### Results for molybdenum-doped crystals: gap between filled and empty levels and distance to the site's neighbours

The following table presents the gap between filled and empty levels and distance to the site's neighbours of 14 molybdenum-doped crystals, as calculated with r2SCAN+rVV10 using the unnamed plane-wave code.

```
crystal    crystal structure                      defect  gap between filled and empty levels (eV)  mean distance to neighbours (Å)
ZnTe             zinc blende  Mo-doped, cell of 32 atoms                                      0.82                            2.638
CdSiP2                 I-42d  Mo-doped, cell of 40 atoms                                      0.77                            2.360
InSe                   P-6m2  Mo-doped, cell of 32 atoms                                      0.00                            2.556
Sb2S3                   Pnma  Mo-doped, cell of 40 atoms                                      0.77                            2.484
Bi2SeO2               I4/mmm  Mo-doped, cell of 25 atoms                                      0.13                            2.125
SiC                   P6_3mc  Mo-doped, cell of 48 atoms                                      0.47                            2.026
Al2GaInO6                 R3  Mo-doped, cell of 40 atoms                                      1.01                            2.091
GaCuSe2                I-42d  Mo-doped, cell of 32 atoms                                      0.00                            2.428
CdSe                wurtzite  Mo-doped, cell of 36 atoms                                      0.00                            2.482
GeBi2Te4                R-3m  Mo-doped, cell of 28 atoms                                      0.62                            2.868
ZnSnP2                 I-42d  Mo-doped, cell of 40 atoms                                      0.80                            2.371
Si                      Cmcm  Mo-doped, cell of 36 atoms                                      0.44                            2.444
In2O3                   R-3c  Mo-doped, cell of 40 atoms                                      0.00                            2.129
TiO2                  rutile  Mo-doped, cell of 48 atoms                                      0.28                            1.999
```

The crystals Mo-doped Sb2S3 and Mo-doped CdSe are almost equal in distance to the site's neighbours (2.484 Å and 2.482 Å) but distinctly different in gap between filled and empty levels (0.77 eV and 0.00 eV). In the present set, the distance to the site's neighbours offers no clear indication of the gap between filled and empty levels.